Using Tersoff in LAMMPS, we obtained the surface energy and mean nearest-neighbour distance of 10 films that contain silicon. The table shows them.

| crystal | crystal structure | film | surface energy (J/m²) | mean nearest-neighbour distance (Å) |
|---|---|---|---|---|
| SiC7(11-20) | P3m1 | 6.6 Å | 0.704 | 1.5758 |
| SiO2(100) | Pna2_1 | 10.2 Å | 1.958 | 1.6272 |
| Si2C3(001) | C2/m | 4.2 Å | 1.995 | 1.6688 |
| SiC2(11-20) | P3m1 | 7.3 Å | 1.241 | 1.6761 |
| SiC(010) | Cm | 8.4 Å | 0.886 | 1.7102 |
| Si2C(010) | C2/m | 8.1 Å | 1.553 | 1.7453 |
| Si5C3(11-20) | P3m1 | 7.9 Å | 1.480 | 1.8648 |
| Si3C(11-20) | R3m | 5.1 Å | 1.109 | 1.9923 |
| Si7C(11-20) | P3m1 | 9.1 Å | 0.766 | 2.1569 |
| Si9C(11-20) | R3m | 7.4 Å | 1.032 | 2.1602 |

Here, knowing the surface energy says little about the mean nearest-neighbour distance. Si9C(11-20) has the largest mean nearest-neighbour distance, 2.1602 Å. SiC7(11-20) has the smallest mean nearest-neighbour distance, 1.5758 Å.